Crystals of three elements, calculated transverse speed of sound, effective hole mass and elastic constant C33

Values of transverse speed of sound, effective hole mass and elastic constant C33 are given for 12 crystals of three elements. All were obtained from PBEsol calculations performed with the unnamed plane-wave code.

```
crystal   structure  transverse speed of sound (km/s)  hole mass (mₑ)  C33 (GPa)
In5AsP4         I-4                               2.5            0.08      91.49
Pb2TeSe        R-3m                               1.8            0.10      69.58
AlIn4P5         R3m                               2.8            0.17     132.48
BeCd4Se5        I-4                               1.9            0.22      74.41
Be4CdTe5      I-4m2                               2.4            0.31      91.54
ZrCdN2         P3m1                               2.9            0.42     323.61
ScAgS2         P3m1                               2.2            0.44     126.05
Zr3Si3N8         R3                               3.9            1.48     349.11
GaInO3          R3c                               3.3            1.51     236.79
RbBiO2         R-3m                               2.3            1.73     116.54
Lu3GaO6         R-3                               2.8            1.95     218.01
KAgO         I4/mmm                               1.8            3.06      56.96
```

Where the transverse speed of sound is higher, the elastic constant C33 is mostly higher too. Although In5AsP4 has a higher transverse speed of sound than ScAgS2 (2.5 km/s and 2.2 km/s), its elastic constant C33 of 91.49 GPa is lower than the 126.05 GPa of ScAgS2. The highest and lowest values of the elastic constant C33 are those of Zr3Si3N8 (349.11 GPa) and KAgO (56.96 GPa).